A table of substitution energy and density of states near the Fermi level for cadmium-doped crystals

For 10 cadmium-doped crystals, the table gives the substitution energy and density of states near the Fermi level. These are calculated values, obtained with PBE in CP2K.

```
crystal     crystal structure                                                               defect  substitution energy (eV)  DOS within 0.4 eV of the Fermi level (states/eV per atom)
LiPdPt6                P4/mmm                                           Cd-doped, cell of 32 atoms                       1.0                                                       1.09
Hf6NiSb2                P-62m                                           Cd-doped, cell of 27 atoms                       1.9                                                       0.72
ZnAl3              Cu3Au type                                           Cd-doped, cell of 32 atoms                       0.5                                                       0.39
Al2Cu                  I4/mcm                                           Cd-doped, cell of 24 atoms                       0.7                                                       0.36
TiTaAl6                  Cmmm  Cd-doped, +1.5% biaxial strain in the (001) plane, cell of 32 atoms                       1.4                                                       0.35
Al4Cu3                   C2/m                                           Cd-doped, cell of 35 atoms                       0.7                                                       0.34
Hf4AlInC2               P-6m2                                           Cd-doped, cell of 32 atoms                       0.6                                                       0.32
Tl6BiSb5                P-4m2                                           Cd-doped, cell of 24 atoms                      -0.2                                                       0.24
Mg2CuAgSb2                R3m                                           Cd-doped, cell of 24 atoms                       0.6                                                       0.19
GaInSbP                   R3m                                           Cd-doped, cell of 28 atoms                      -0.2                                                       0.15
```

Of all the crystals listed, Cd-doped LiPdPt6 has the highest density of states near the Fermi level (1.09 states/eV per atom) and Cd-doped GaInSbP the lowest (0.15 states/eV per atom). If you sort the crystals by substitution energy, the density of states near the Fermi level mostly increases along with it, though a few crystals break the pattern. Compare Cd-doped Al4Cu3 and Cd-doped ZnAl3. The substitution energy is higher for Cd-doped Al4Cu3 (0.7 eV against 0.5 eV), but the density of states near the Fermi level of Cd-doped Al4Cu3 is lower (0.34 states/eV per atom against 0.39 states/eV per atom), contrary to the trend.

For the defect energies, the defects are neutral and atoms are exchanged with the pure elements.